### Computed band gaps for crystals that contain fluorine

For 8 crystals that contain fluorine, the band gaps come from calculations with rVV10 in VASP. The table collects them. All structures come from an earlier relaxation with PBEsol. The mean atomic mass is not a result of the calculations. It follows from the formula.

| crystal | mean atomic mass (u) | band gap (eV) |
|---|---|---|
| MgF2 (rutile) | 20.77 | 6.74 |
| LiAsF6 (R-3) | 24.48 | 4.93 |
| NaAsF6 (R-3) | 26.49 | 4.97 |
| KAsF6 (R-3) | 28.50 | 5.11 |
| K2ZnCl2F2 (I4/mmm) | 36.07 | 3.66 |
| CsAsF6 (R-3m) | 40.23 | 4.98 |
| In2Pb3O5F2 (I4/mmm) | 80.77 | 1.86 |
| Tl2Pb3O5F2 (I4/mmm) | 95.70 | 0.24 |

The largest band gap belongs to MgF2, at 6.74 eV. The smallest belongs to Tl2Pb3O5F2, at 0.24 eV. As a tendency, the band gap is smaller in crystals whose mean atomic mass is higher. KAsF6 and LiAsF6 break the tendency. With 28.50 u, KAsF6 has a higher mean atomic mass than LiAsF6, which has 24.48 u. Yet the band gap of KAsF6, 5.11 eV, is larger than that of LiAsF6, 4.93 eV. The mean band gap is 5.00 eV for the 4 crystals that contain arsenic, and 3.12 eV for the others. The series LiAsF6 4.93 eV, NaAsF6 4.97 eV, KAsF6 5.11 eV replaces one element by the next one down its group. The band gap increases at every step.